### Calculated ionisation energy and minimum direct gap for films that contain silicon

For this exercise we calculated the ionisation energy and minimum direct gap of 8 films that contain silicon with PBE, using GPAW 26.7.0, and collected the results in the table. The crystal structures had been relaxed with r2SCAN before these calculations.

| crystal | crystal structure | film | ionisation energy (eV) | minimum direct gap (eV) |
|---|---|---|---|---|
| K2SiF6(110) | Fm-3m | 5.7 Å | 8.2 | 6.797 |
| SiGeO4(001) | C2 | 19.0 Å | 8.1 | 3.179 |
| SnSiO4(010) | Cmmm | 12.9 Å | 7.1 | 1.566 |
| Si3Sn(110) | C2/m | 3.9 Å, H-capped | 5.7 | 3.541 |
| SiGe(11-20) | P-6m2 | 9.8 Å, H-capped | 4.6 | 1.772 |
| Si3Ge(11-20) | R3m | 15.5 Å, H-capped | 4.5 | 0.827 |
| SiGe3(010) | Imm2 | 19.6 Å, H-capped | 4.2 | 0.293 |
| CdSiBi2(110) | I-42d | 11.5 Å | 4.1 | 0.369 |

Crystals with a larger minimum direct gap mostly have a higher ionisation energy as well, although this is a tendency rather than a strict rule. Si3Sn(110) and SiGeO4(001) go against this. The minimum direct gap is larger for Si3Sn(110) (3.541 eV) than for SiGeO4(001) (3.179 eV), whereas the ionisation energy of Si3Sn(110), 5.7 eV, is lower than that of SiGeO4(001), 8.1 eV. Of the crystals in the table, K2SiF6(110) has the largest minimum direct gap, 6.797 eV, and SiGe3(010) has the smallest, 0.293 eV.